Calculated formation energy and minimum direct gap for crystals that contain gold

For 9 crystals that contain gold I calculated the formation energy and minimum direct gap with PBEsol, using VASP 6.6.1, and collected the results below.

| crystal | formation energy (eV/atom) | minimum direct gap (eV) |
|---|---|---|
| CsAuC2N2 (R-3) | −0.04 | 3.4 |
| Cs2AgAuCl6 (I4/mmm) | −1.15 | 0.6 |
| CsAu3O2 (P-3m1) | −0.39 | 1.8 |
| AuBiP2O7 (C2) | −1.68 | 3.2 |
| LaAuO2 (P6_3/mmc) | −2.23 | 2.5 |
| ZrAlAu (half-Heusler) | −0.60 | 0.5 |
| KAuRe2O8 (I-4) | −1.37 | 1.3 |
| RbAu3AsI (P3m1) | −0.24 | 0.6 |
| KAuCl4 (P2_1/c) | −0.97 | 1.4 |

Of all the crystals here, LaAuO2 has the lowest formation energy, −2.23 eV/atom, and CsAuC2N2 the highest, −0.04 eV/atom. There is no clear trend linking formation energy to minimum direct gap among these crystals. Mean formation energy: −1.42 eV/atom for the 4 crystals that contain oxygen, −0.60 eV/atom for all others. Not all of these crystals are necessarily makeable, and these calculations can't settle that. Some exist only on paper.